The table gives densities of 11 crystals of two elements. These are calculated values, obtained with PBE in VASP 6.6.1. Unlike the other columns, mean atomic mass is not a calculated value. It is set by the formula.

| crystal | mean atomic mass (u) | density (g/cm³) |
|---|---|---|
| W2C3 (Pm-3m) | 80.7 | 10.70 |
| BaMn3 (Cu3Au type) | 75.5 | 6.01 |
| SbP (rock salt) | 76.4 | 5.68 |
| Mo3Si (ReO3 type) | 79.0 | 5.58 |
| Sn2P3 (P-3m1) | 66.1 | 4.42 |
| GaS2 (R3m) | 44.6 | 3.96 |
| Ca2Ge3 (I4_132) | 59.6 | 3.05 |
| Al5C3 (Im-3m) | 21.4 | 2.95 |
| NaP2 (fluorite) | 28.3 | 2.39 |
| AlP (wurtzite) | 29.0 | 2.31 |
| SiC5 (P6_3/mcm) | 14.7 | 2.22 |

In most cases, a higher density goes with a higher mean atomic mass. BaMn3 and Mo3Si do not fit. With 6.01 g/cm³ against 5.58 g/cm³, BaMn3 has the higher density. Its mean atomic mass, 75.5 u, is nonetheless lower than that of Mo3Si, 79.0 u. Why is Mo3Si less dense than BaMn3 despite heavier atoms? The volume per atom is larger: 23.50 Å³ for Mo3Si, 20.87 Å³ for BaMn3. Since density is mass per atom over volume per atom, the extra volume outweighs the extra mass. Al5C3 and AlP are another exception. Al5C3 has the higher density (2.95 g/cm³ against 2.31 g/cm³), but its mean atomic mass is lower (21.4 u against 29.0 u). AlP has the heavier atoms but is still the less dense of the two. Its atoms take up more room: 20.88 Å³ per atom against 12.02 Å³ for Al5C3. Density is mean atomic mass over volume per atom, so this accounts for the difference. The density ranges from 2.22 g/cm³ for SiC5 to 10.70 g/cm³ for W2C3.

Expect slightly large volumes from PBE, and so slightly low densities.